The table lists shear modulus and lattice parameter a for 9 crystals of space group Imma that contain sulfur, calculated with PET-MAD-S 1.6 in UPET.

```
crystal,shear modulus (GPa),a (Å)
HfSnTe2S2,20.2,7.8329
Pb2SeS,24.6,8.5999
SnSeS,25.1,7.4604
ZrPtS4,25.2,7.2064
ZrSnS4,25.9,7.4330
PtMoS4,26.4,6.4963
PtSnS4,29.3,7.2025
TiSnS4,29.4,6.9966
MoGeS4,34.9,6.5887
```

On the whole, shear modulus and lattice parameter a move in opposite directions here: where the shear modulus is higher, the lattice parameter a is mostly smaller. The tendency does not hold for TiSnS4 and PtMoS4. Although the shear modulus of TiSnS4 is higher (29.4 GPa compared with 26.4 GPa), its lattice parameter a of 6.9966 Å is larger than the 6.4963 Å of PtMoS4. The largest lattice parameter a in the table belongs to Pb2SeS (8.5999 Å), the smallest to PtMoS4 (6.4963 Å).